Formation energy, density and density of states near the Fermi level of crystals of space group P-6m2

Here we compare 16 crystals of space group P-6m2. For each one the table gives the formation energy, density and density of states near the Fermi level. The values come from LDA calculations in the unnamed plane-wave code.

| crystal | formation energy (eV/atom) | density (g/cm³) | DOS within 0.2 eV of the Fermi level (states/eV per atom) |
|---|---|---|---|
| Au2PdPt | 0.01 | 18.61 | 0.548 |
| HfWN2 | -1.27 | 15.34 | 0.181 |
| Pd2Ir2SiGe | -0.22 | 14.13 | 0.494 |
| Pd2Pt2SiGe | -0.38 | 13.78 | 0.564 |
| Pd2Ru2SiGe | -0.21 | 10.64 | 0.701 |
| Co2Pd2SiGe | -0.24 | 9.69 | 0.697 |
| MnFe3 | -0.15 | 9.57 | 1.150 |
| ReMoSe4 | -0.43 | 8.71 | 0.519 |
| PtMoSe4 | -0.30 | 8.53 | 0.511 |
| ReWS4 | -0.74 | 8.21 | 0.534 |
| TaMoSe4 | -0.77 | 8.17 | 0.441 |
| In2CdSnO6 | -1.56 | 6.97 | 0.099 |
| In2CdGeO6 | -1.58 | 6.74 | 0.086 |
| Al3Hg | 0.06 | 6.69 | 0.349 |
| Al2CdSnO6 | -1.90 | 5.36 | 0.106 |
| Al2IN | -0.46 | 4.06 | 0.158 |

Crystals with a higher density of states near the Fermi level mostly have a higher formation energy as well. An exception is Pd2Pt2SiGe against Al3Hg: Pd2Pt2SiGe has the higher density of states near the Fermi level of the two (0.564 states/eV per atom against 0.349 states/eV per atom), yet its formation energy of -0.38 eV/atom is lower than that of Al3Hg (0.06 eV/atom). Expect LDA to give volumes slightly below measured ones, and densities slightly too high.